The volume per atom, formation energy, minimum direct gap and density reported here for 17 crystals of three elements are calculated values. They were obtained with the unnamed plane-wave code, using PBE.

| crystal | volume per atom (Å³) | formation energy (eV/atom) | minimum direct gap (eV) | density (g/cm³) |
|---|---|---|---|---|
| MoTeO6 (Cmmm) | 15.0 | −1.288 | 0.7 | 4.412 |
| B2PN (P3m1) | 8.9 | −0.230 | 0.9 | 3.120 |
| Pb6TeSe5 (P3m1) | 37.9 | −0.467 | 0.9 | 6.445 |
| NaTaS3 (R3c) | 21.7 | −0.946 | 1.0 | 4.603 |
| VCoSi (half-Heusler) | 13.3 | −0.559 | 1.1 | 5.759 |
| HfSi7C8 (R3m) | 11.2 | −0.182 | 1.1 | 4.379 |
| Mg6ZnSe7 (R-3m) | 20.7 | −1.114 | 1.4 | 4.382 |
| YAl2N3 (Immm) | 10.8 | −1.103 | 2.0 | 4.735 |
| SiSnC2 (P6_3mc) | 13.4 | 0.409 | 2.1 | 5.311 |
| WSnO5 (I4mm) | 19.0 | −1.713 | 2.1 | 4.771 |
| TaNO (P2_1/c) | 10.9 | −1.906 | 2.2 | 10.747 |
| HfCdO3 (Cm) | 12.9 | −2.373 | 2.2 | 8.727 |
| Si9Ge3N16 (P1) | 11.2 | −0.792 | 3.8 | 3.683 |
| SrHfO3 (I4/mcm) | 14.0 | −3.324 | 4.2 | 7.457 |
| ZrHf3O8 (P-4m2) | 11.4 | −3.401 | 4.3 | 9.133 |
| ScB3O6 (C2) | 11.9 | −2.686 | 4.5 | 2.417 |
| Ba2CaCl6 (I4/mmm) | 30.8 | −2.434 | 4.8 | 3.161 |

In general, a higher formation energy is accompanied by a smaller minimum direct gap. This trend is not followed by SiSnC2 and MoTeO6. For SiSnC2, the formation energy is 0.409 eV/atom and the minimum direct gap is 2.1 eV, while for MoTeO6 they are −1.288 eV/atom and 0.7 eV. Thus the formation energy of SiSnC2 is higher, but its minimum direct gap is larger. With PBE, volumes tend to be slightly overestimated, and densities correspondingly slightly underestimated.